**Densities of states near the Fermi level across crystals that contain nitrogen**

This page collects 10 crystals that contain nitrogen together with their densities of states near the Fermi level, which we calculated with revPBE using FLEUR. Structure relaxation was done separately with PBEsol before the calculations shown here. While the other values are calculated, the mean atomic mass is read off from the composition given by the formula.

```
crystal           DOS within 0.2 eV of the Fermi level (states/eV per atom)  mean atomic mass (u)
ZrTi4N5 (Immm)                                                         0.40                    35
ZrTiN2 (R-3m)                                                          0.39                    42
Zr4CN3 (R-3m)                                                          0.30                    52
Zr3NbN4 (Cmmm)                                                         0.38                    53
NbN (WC type)                                                          0.11                    53
MoN (wurtzite)                                                         0.72                    55
Ga2AsN (P3m1)                                                          0.14                    57
Ta2NbCN2 (P-6m2)                                                       0.39                    82
HfN (WC type)                                                          0.75                    96
HfN (NiAs type)                                                        0.37                    96
```

Of all the crystals in the table, HfN (WC type) has the highest density of states near the Fermi level at 0.75 states/eV per atom, while NbN has the lowest at 0.11 states/eV per atom. The density of states near the Fermi level does not follow the mean atomic mass in any recognisable pattern across this set.